Calculated lattice parameter a and formation energy of crystals of space group P6mm that contain germanium

For 6 crystals of space group P6mm that contain germanium, the lattice parameter a and formation energy were calculated with PBEsol, using VASP, and are collected in the table that follows.

| crystal | a (Å) | formation energy (eV/atom) |
|---|---|---|
| TiCo6Si3Ge3 | 4.88 | -0.510 |
| NbCo6Si3Ge3 | 4.89 | -0.470 |
| ZrCo6SiGe5 | 4.96 | -0.448 |
| HfCo6SiGe5 | 4.95 | -0.427 |
| VCo6Si3Ge3 | 4.86 | -0.417 |
| TiCo6SiGe5 | 4.92 | -0.406 |

Of the crystals in the table, ZrCo6SiGe5 has the largest lattice parameter a, at 4.96 Å, and VCo6Si3Ge3 the smallest, at 4.86 Å. In this table, the lattice parameter a and the formation energy show no clear relation to each other. Along TiCo6SiGe5 4.92 Å, ZrCo6SiGe5 4.96 Å, HfCo6SiGe5 4.95 Å, where one element is replaced by the next one down its group, the lattice parameter a follows no steady direction.